A table of formation energy and minimum optical phonon frequency for crystals that contain mercury

Below you will find 13 crystals that contain mercury, together with their formation energy and minimum optical phonon frequency. These numbers were calculated using UPET 0.3.1 and PET-OMat-S.

| crystal | structure | formation energy (eV/atom) | min. optical phonon at Γ (cm⁻¹) |
|---|---|---|---|
| Zn3Hg3P4 | P-43m | 0.2409 | -44 |
| ZrVHg | I4mm | 0.1693 | 79 |
| Ni2HgSn | P-3m1 | -0.0541 | 37 |
| Hg3SeS2 | I-4m2 | -0.1433 | 24 |
| ZnHg2Te3 | C2 | -0.1896 | 24 |
| NaHg2 | P6/mmm | -0.2455 | 32 |
| ZnCd2Hg3Te6 | P3m1 | -0.3010 | 17 |
| HgCdTe2 | P3m1 | -0.3059 | 24 |
| MgZn2Hg3Te6 | P3m1 | -0.3631 | 16 |
| BeHgS2 | P3m1 | -0.4443 | 64 |
| Zn3HgTe2SeS | Cm | -0.4603 | 23 |
| Zn2Cd3HgS6 | Cm | -0.5953 | 28 |
| Ca2MgHgI2N2 | Cmm2 | -0.6767 | 48 |

The highest formation energy in this table is that of Zn3Hg3P4, 0.2409 eV/atom, while the lowest is that of Ca2MgHgI2N2, -0.6767 eV/atom. There is no clear link between the minimum optical phonon frequency and the formation energy among these crystals. If you spot a negative frequency among the phonons below, do not treat it as an ordinary number. It marks an imaginary frequency, which shows that this arrangement of atoms is not stable. It is worth remembering that not all of these crystals need to be makeable, and calculations of this kind cannot tell us which are. Some exist only on paper.